# Table of ionisation energy, band gap, mean nearest-neighbour distance and electron affinity, films that contain antimony

For 11 films that contain antimony, the ionisation energy, band gap, mean nearest-neighbour distance and electron affinity were calculated with r2SCAN using the unnamed code. The results are collected in the following table.

```
crystal            crystal structure    film  ionisation energy (eV)  band gap (eV)  mean nearest-neighbour distance (Å)  electron affinity (eV)
CaMg2Sb2(10-11)                P-3m1  14.2 Å                     5.1            1.2                                 2.87                   3.935
GaInSb2(100)                  Pmn2_1   8.9 Å                     4.8            0.9                                 2.69                   3.892
In5Sb2P3(100)                   Imm2   4.3 Å                     5.4            1.8                                 2.56                   3.576
Al3InSb3As(11-20)                R3m   4.3 Å                     4.4            1.0                                 2.66                   3.400
In5Sb2AsP2(11-20)                R3m   4.4 Å                     5.3            1.7                                 2.59                   3.555
BaSrCa2Sb2O(100)                I4mm   9.6 Å                     2.6            0.5                                 2.74                   2.054
GaInSbAs(11-20)                  R3m   8.6 Å                     5.0            1.1                                 2.57                   3.902
AlInSbAs(11-20)                 P3m1   6.5 Å                     5.3            1.0                                 2.54                   4.289
PaSb2(100)                    P4/nmm   8.6 Å                     4.5            0.2                                 3.04                   4.298
BaSb2O6(11-20)                 P-31m  10.8 Å                     7.3            3.0                                 2.03                   4.362
NaSb(001)                     P2_1/c  11.0 Å                     3.6            1.1                                 3.03                   2.438
```

On the whole, the mean nearest-neighbour distance is smaller where the ionisation energy is higher, though the tendency is not strict. Comparing CaMg2Sb2(10-11) with Al3InSb3As(11-20) gives a counterexample. The ionisation energy is higher for CaMg2Sb2(10-11) (5.1 eV against 4.4 eV), while the mean nearest-neighbour distance is larger (2.87 Å against 2.66 Å). The same departure is seen for PaSb2(100) relative to BaSrCa2Sb2O(100). Although PaSb2(100) has the higher ionisation energy (4.5 eV against 2.6 eV for BaSrCa2Sb2O(100)), its mean nearest-neighbour distance, 3.04 Å, is larger than that of BaSrCa2Sb2O(100), which is 2.74 Å. The mean nearest-neighbour distance ranges from 2.03 Å for BaSb2O6(11-20) to 3.04 Å for PaSb2(100).